Calculations with LDA in SIESTA 5.4.2 provide the density, density of states near the Fermi level and volume per atom of the 10 crystals that contain indium compiled below.

| crystal | structure | density (g/cm³) | DOS within 0.2 eV of the Fermi level (states/eV per atom) | volume per atom (Å³) |
|---|---|---|---|---|
| ZnInBiTe | R3m | 6.59 | 0.033 | 32.58 |
| In2SnTe4 | R-3m | 6.81 | 0.357 | 29.92 |
| Na2InPb | F-43m | 5.98 | 0.588 | 25.56 |
| YIn3 | Cu3Au type | 7.82 | 0.432 | 23.00 |
| InP | WC type | 5.79 | 0.471 | 20.89 |
| NbInS4 | R-3m | 4.79 | 0.485 | 19.42 |
| InIrAs | half-Heusler | 10.90 | 0.489 | 19.39 |
| Na3InO2 | Pmmm | 3.66 | 0.217 | 16.30 |
| Li2InPd | F-43m | 6.39 | 0.360 | 15.27 |
| InCu6Sn | P-6m2 | 9.54 | 0.285 | 13.38 |

Among the entries, the highest density belongs to InIrAs, at 10.90 g/cm³, and the lowest to Na3InO2, at 3.66 g/cm³. No clear relation between density and volume per atom is apparent in this table. The density follows from the mean atomic mass in u divided by the volume per atom in Å³, multiplied by 1.6605 to convert to g/cm³.